**Mean nearest-neighbour distance, formation energy and net spin moment per atom of crystals that contain copper**

For 6 crystals that contain copper we compute the mean nearest-neighbour distance, formation energy and net spin moment per atom with LDA, using VASP, and collect the results in the table below. The column of mean atomic masses follows from the formulas and owes nothing to the calculations.

```
crystal              mean nearest-neighbour distance (Å)  formation energy (eV/atom)  mean atomic mass (u)  net moment per atom (μB)
Zn4CdCuO6 (R3)                                    1.9614                     −1.4085                  44.5                       0.1
ZnCuGe2O6 (R3)                                    1.8888                     −1.7103                  37.0                       0.1
CdCu2O4 (spinel)                                  1.9922                     −0.8265                  43.4                       0.2
EuMg2Cu9 (P6_3/mmc)                               2.5161                     −0.1480                  64.4                       0.6
CoNiCuPt (Pmmm)                                   2.5295                      0.0217                  94.1                       0.6
Cr2CuAgSe4 (Cm)                                   2.4142                     −0.2035                  73.9                       0.8
```

CoNiCuPt shows the largest mean nearest-neighbour distance in the table (2.5295 Å), while ZnCuGe2O6 shows the smallest (1.8888 Å). The ranking by mean nearest-neighbour distance and the ranking by formation energy coincide without exception.